For 12 crystals that contain magnesium, the formation energy, volume per atom, elastic constant C13 and density were calculated with PET-OMat-S+D3(BJ) using UPET, and the results are gathered in the following table.

```
crystal      structure  formation energy (eV/atom)  volume per atom (Å³)  C13 (GPa)  density (g/cm³)
MgPbN2            R-3m                      0.0566                 12.41      54.10            8.684
MgCdPb2P4          I-4                      0.0506                 26.38      44.95            5.311
MgZrN2            R-3m                     -1.5807                 11.28      71.39            5.281
MgCd2Te2Se        P3m1                     -0.5764                 31.93      29.28            5.056
MgCdSn2As4         I-4                     -0.1553                 27.88      42.59            5.017
MgZn3Sn2Se6       P31m                     -0.5302                 27.52      28.09            4.685
MgMnTe2           P3m1                     -0.4311                 31.80      28.03            4.366
MgZn2Cd3S6        P3m1                     -0.8590                 22.71      43.74            4.171
Mg3As2           P-3m1                     -0.6010                 20.51      36.43            3.607
Mg3TeSeS          P3m1                     -1.1449                 26.74      35.14            3.224
Mg2AsBr            R3m                     -0.7578                 27.90      13.47            3.027
MgSiP2           I-42d                     -0.4177                 20.40      66.57            2.327
```

The highest elastic constant C13 in the table is found for MgZrN2, namely 71.39 GPa, and the lowest for Mg2AsBr, namely 13.47 GPa. As a rough tendency, rather than a strict rule, the elastic constant C13 is lower for those crystals whose volume per atom is larger. MgCdPb2P4 runs against this tendency: its volume per atom of 26.38 Å³ is larger than that of Mg3As2 (20.51 Å³), yet its elastic constant C13, 44.95 GPa, is higher than the 36.43 GPa found for Mg3As2.